## Band gap, ionisation energy and electron affinity for a set of films with (11-20) faces that contain phosphorus

Below you will find 10 films with (11-20) faces that contain phosphorus with their band gap, ionisation energy and electron affinity, all of them computed with RPBE in GPAW. These values were computed on structures that had already been relaxed with PBEsol.

```
crystal,crystal structure,film,band gap (eV),ionisation energy (eV),electron affinity (eV)
Al2Ga4BiSbP4(11-20),–,"8 Å, Bi at the surface",0.905,4.7,3.8
GaInSbP(11-20),R3m,8.4 Å,0.939,4.7,3.8
AlGa2SbP2(11-20),–,"8 Å, Sb at the surface",0.951,5.0,4.0
GaBP2(11-20),P3m1,7.0 Å,1.034,5.0,4.0
Al2Ga4SbAsP4(11-20),–,"8 Å, As at the surface",1.041,5.1,4.1
In2SbP(11-20),R3m,8.8 Å,1.082,4.6,3.6
In3AsP2(11-20),P3m1,8.4 Å,1.235,5.0,3.8
GaAlP2(11-20),R3m,7.7 Å,1.366,5.5,4.2
AlGa2Sb2P(11-20),P3m1,4.2 Å,1.500,5.1,3.6
AlGa2AsP2(11-20),P3m1,3.9 Å,1.970,5.4,3.4
```

AlGa2AsP2(11-20) has the largest band gap in the table, 1.970 eV, and Al2Ga4BiSbP4(11-20) the smallest, 0.905 eV. As a rule, a larger band gap goes with a higher ionisation energy in this table, with some exceptions. This does not hold for In2SbP(11-20) and AlGa2SbP2(11-20). Although In2SbP(11-20) has a larger band gap, 1.082 eV against 0.951 eV, its ionisation energy of 4.6 eV is lower than the 5.0 eV of AlGa2SbP2(11-20). For the 6 crystals that contain antimony, the average band gap is 1.070 eV. For all the others it is 1.401 eV.